The table below covers 9 crystals of space group P3m1. Its columns give the band gaps. None of these values was measured. They come from r2SCAN calculations in GPAW 26.7.0. We did not relax the structures with the same method. That step was done with r2SCAN+D3(BJ). The mean atomic mass is not a calculated result. It follows from the formula.

| crystal | mean atomic mass (u) | band gap (eV) |
|---|---|---|
| Ga2TeSe | 86.5 | 0.90 |
| Ga3In5Se8 | 88.4 | 0.80 |
| GaIn3Te2SeS | 97.6 | 0.49 |
| WMoTeSe3 | 107.4 | 0.45 |
| GaIn3Te2Se2 | 103.4 | 0.40 |
| NbW3SeS7 | 79.0 | 0.00 |
| TaWTe2Se2 | 129.7 | 0.00 |
| GaInTeSe2 | 94.0 | 0.00 |
| Ge2Sn2TeSe4S3 | 76.9 | 0.00 |

Among the crystals that contain gallium, 5 in all, the mean band gap is 0.52 eV. Among the others it is 0.11 eV. Sort the crystals by the mean atomic mass, and the band gap shows no clear pattern. One caution: whether all of these crystals can actually be made is not something these calculations show. Some exist only on paper.